Crystals of space group Cmmm that contain nickel: volume per atom and net spin moment per atom

The following table gives volume per atom and net spin moment per atom for 14 crystals of space group Cmmm that contain nickel. These are calculated values, obtained with the unnamed code at the PBEsol level.

```
crystal	volume per atom (Å³)	net moment per atom (μB)
Fe7Ni	11.0	2.17
GdCo4Ni	13.3	2.14
Fe6Co5Ni	11.0	2.14
GdCo3Ni2	13.2	1.97
Fe5Ni	10.8	1.92
MnFeNi6	10.7	1.21
FeNi6Pt	11.2	0.87
FeNi6Cu	10.6	0.76
ZrHfCo4Ni4	12.9	0.61
VFeNi6	10.7	0.59
Mn3Co2NiPb6	18.8	0.53
Al3FeNi4	11.5	0.37
Mn3Co2NiSi6	12.7	0.30
Al3Fe4Ni	11.1	0.16
```

The largest volume per atom belongs to Mn3Co2NiPb6 (18.8 Å³) and the smallest to FeNi6Cu (10.6 Å³). In this table there is no clear relationship between net spin moment per atom and volume per atom. For the 9 entries that contain iron, the mean volume per atom is 11.0 Å³. The remaining entries have a mean of 14.2 Å³. These results say nothing about whether every crystal listed can be synthesised. Some are known only from calculation.